Here you find calculated bulk modulus, volume per atom and minimum optical phonon frequency for 17 crystals of space group Pmm2. The method is SevenNet-l3i5, and the program is SevenNet.

\begin{tabular}{lrrr}
\hline
crystal & bulk modulus (GPa) & volume per atom (Å³) & min. optical phonon at Γ (cm⁻¹) \\
\hline
AlSb3As4 & 34 & 25.27 & 38.0 \\
Zn2Cd2TeSe3 & 47 & 28.08 & 38.5 \\
Ge7Pb & 53 & 25.90 & 40.2 \\
Sr2ZrHfO6 & 144 & 14.55 & 45.7 \\
Cu5AuSn2 & 101 & 15.44 & 50.7 \\
ZnCu3O4 & 97 & 11.15 & 54.3 \\
ZrTiW2Si4 & 132 & 15.90 & 56.5 \\
InCuAg2 & 94 & 17.52 & 59.3 \\
AgIrW2 & 278 & 15.87 & 62.3 \\
Ti2TaWSi4 & 151 & 15.23 & 66.5 \\
Co3RhRu4 & 255 & 12.93 & 66.9 \\
Ti2WMoSi4 & 168 & 14.92 & 71.9 \\
MnCoCu3Pd3 & 139 & 13.65 & 79.8 \\
HfTi2WSi4 & 139 & 15.74 & 81.9 \\
ZrNi6Mo & 188 & 12.48 & 96.6 \\
Mg3AsP & 53 & 23.22 & 105.0 \\
VWN2 & 366 & 9.68 & 129.3 \\
\hline
\end{tabular}

AlSb3As4 has the lowest bulk modulus of all entries. VWN2 has the highest bulk modulus. Crystals with a higher bulk modulus tend to have a smaller volume per atom. Not all crystals follow it. AgIrW2 has a higher bulk modulus than ZnCu3O4, 278 GPa versus 97 GPa. Its volume per atom, however, is larger: 15.87 Å³ versus 11.15 Å³. Split the table into two groups. The 6 crystals that contain tungsten have a mean bulk modulus of 206 GPa. The rest have a mean of 110 GPa.